Calculated volume per atom, net spin moment per atom and formation energy of crystals of three elements

The table lists volume per atom, net spin moment per atom and formation energy for 14 crystals of three elements, calculated with PBE+U in VASP. The mean atomic mass is not a calculated result. It follows from the chemical formula.

```
crystal,structure,volume per atom (Å³),mean atomic mass (u),net moment per atom (μB),formation energy (eV/atom)
CaCrO3,Pnma,10.9,28.0,0.4,-2.629
Fe6OF11,Amm2,12.5,31.1,0.1,-2.508
TlNi3F7,Imma,13.2,46.7,0.0,-2.205
In2NiF8,P2_1/c,13.7,40.0,0.2,-2.600
Cr2AlF9,Cmcm,14.2,25.2,0.0,-3.319
GdIr2B2,Fddd,14.9,112.7,1.5,-0.723
NbCoF7,P2_1/m,15.0,31.6,0.3,-2.982
K2VF6,Cmcm,15.5,27.0,0.1,-3.173
EuAl2Co3,P6/mmm,15.6,63.8,0.8,-0.204
GdNi2Ge,P6_3/mmc,15.8,86.8,1.8,-0.511
Fe3SbF12,Im-3m,16.4,32.3,0.3,-2.629
EuZn5Ga,P6_3/mmc,18.3,78.4,1.0,-0.205
GdCrGe3,P6_3/mmc,18.4,85.4,1.1,-0.351
EuZnPd,Pnma,22.2,107.9,2.4,-0.589
```

The table shows a tendency for the mean atomic mass to be higher in crystals whose formation energy is higher. An exception is EuAl2Co3: its formation energy is higher than that of GdIr2B2 (-0.204 eV/atom against -0.723 eV/atom), but its mean atomic mass is lower (63.8 u against 112.7 u). Across the table, the formation energy ranges from -3.319 eV/atom for Cr2AlF9 to -0.204 eV/atom for EuAl2Co3. The 7 crystals that contain fluorine have a mean formation energy of -2.774 eV/atom, the remaining ones a mean of -0.745 eV/atom.